## Films that contain zinc: mean nearest-neighbour distance and minimum direct gap

I ran r2SCAN calculations in the unnamed code for 7 films that contain zinc. The table gives their mean nearest-neighbour distance and minimum direct gap.

| crystal | crystal structure | film | mean nearest-neighbour distance (Å) | minimum direct gap (eV) |
|---|---|---|---|---|
| ZnSe(11-20) | R3m | 10.0 Å | 2.406 | 2.44 |
| ZnCdSe2(11-20) | P3m1 | 12.4 Å | 2.476 | 1.92 |
| Mg3ZnO4(11-20) | R-3m | 7.5 Å | 2.029 | 1.88 |
| ZnP2(100) | Pna2_1 | 13.8 Å | 2.228 | 1.88 |
| Mg2ZnSi3N6(010) | Cm | 4.6 Å | 1.751 | 1.58 |
| MgZn2Cd3O6(10-10) | P31m | 5.1 Å | 1.953 | 1.73 |
| SrZnO2(010) | Pnma | 5.0 Å | 2.001 | 1.51 |

ZnSe(11-20) comes out with the largest minimum direct gap, 2.44 eV. At the other end is SrZnO2(010), with 1.51 eV. Crystals with a larger mean nearest-neighbour distance mostly have a larger minimum direct gap as well. It is a tendency, not a strict rule. ZnCdSe2(11-20) is one case that doesn't fit. Its mean nearest-neighbour distance of 2.476 Å is larger than the 2.406 Å of ZnSe(11-20). Its minimum direct gap of 1.92 eV is smaller than the 2.44 eV of ZnSe(11-20).